Table of mean nearest-neighbour distance and minimum direct gap for crystals that contain phosphorus

Calculated values only: mean nearest-neighbour distance and minimum direct gap of 11 crystals that contain phosphorus, obtained with SIESTA at the PBEsol+D3 level.

```
crystal,mean nearest-neighbour distance (Å),minimum direct gap (eV)
Al6Sb2As3P (Pmm2),2.49,0.80
AlGa3Sb2P2 (Amm2),2.46,0.27
GaIn2P3 (I-4m2),2.46,0.94
Ga3SbP2 (I-4m2),2.43,0.52
Ga3In2P5 (I-4m2),2.41,1.19
Ga3AsP2 (Imm2),2.37,1.46
AlP (wurtzite),2.37,2.37
GaAlP2 (Cm),2.36,1.63
Al2Ga3P5 (R3m),2.36,1.84
MgBe2P2 (P-3m1),2.27,2.69
CuPN2 (I-42d),1.76,1.96
```

In general, the minimum direct gap falls as the mean nearest-neighbour distance rises, with a few departures. AlP and GaAlP2 go against this: AlP has the larger mean nearest-neighbour distance (2.37 Å against 2.36 Å), yet its minimum direct gap is larger, 2.37 eV against 1.63 eV. The minimum direct gap ranges from 0.27 eV for AlGa3Sb2P2 to 2.69 eV for MgBe2P2.